### Longitudinal speed of sound, density and Debye temperature of crystals that contain gallium

What follows is a table of 8 crystals that contain gallium. The longitudinal speed of sound, density and Debye temperature given for each were calculated in VASP with r2SCAN.

```
crystal             longitudinal speed of sound (km/s)  density (g/cm³)  elastic Debye temperature (K)
Sc2GaN3 (I4/mmm)                                 8.892             5.12                            794
GaN (rock salt)                                  7.848             7.38                            730
Ga4PN3 (P-43m)                                   7.137             5.45                            571
AlGa2P3 (I-4m2)                                  6.757             3.53                            476
Ga3As2P (I-4m2)                                  5.399             4.93                            379
ScGa3 (Cu3Au type)                               4.697             6.22                            337
GaAgTe2 (P-4m2)                                  3.436             5.86                            182
AlGaBi2 (P3m1)                                   3.400             6.59                            202
```

The highest density in the table belongs to GaN (7.38 g/cm³), the lowest to AlGa2P3 (3.53 g/cm³). In this set of crystals, knowing the density tells us little about the longitudinal speed of sound. The two show no clear connection.